Calculated values (MACE-MPA-0, MACE 0.3.16) of the density and volume per atom are tabulated for 9 crystals of space group Amm2.

| crystal | density (g/cm³) | volume per atom (Å³) |
|---|---|---|
| NbWB2 | 11.31 | 10.95 |
| TiTaSi4 | 6.53 | 14.46 |
| AlAgSe2 | 4.79 | 25.39 |
| TaNb2N3 | 10.37 | 10.91 |
| MnFeNi5Pt | 10.38 | 11.99 |
| Mn5ZnIr2 | 11.66 | 12.89 |
| Li12Au4SO11 | 5.47 | 11.71 |
| WMoO6 | 5.32 | 14.65 |
| Al2In2SbAs3 | 4.71 | 27.80 |

As a rule, the density falls as the volume per atom rises in this table. Mn5ZnIr2 and TaNb2N3 run against this. Mn5ZnIr2 has the larger volume per atom (12.89 Å³ against 10.91 Å³), but its density, 11.66 g/cm³, is higher than the 10.37 g/cm³ of TaNb2N3. The mean atomic mass of Mn5ZnIr2 is 90.6 u, that of TaNb2N3 is 68.1 u. Since density is this mass divided by the volume per atom, the heavier atoms of Mn5ZnIr2 make it the denser crystal, although its volume per atom is larger. Al2In2SbAs3 has the largest volume per atom (27.80 Å³) and TaNb2N3 the smallest volume per atom (10.91 Å³).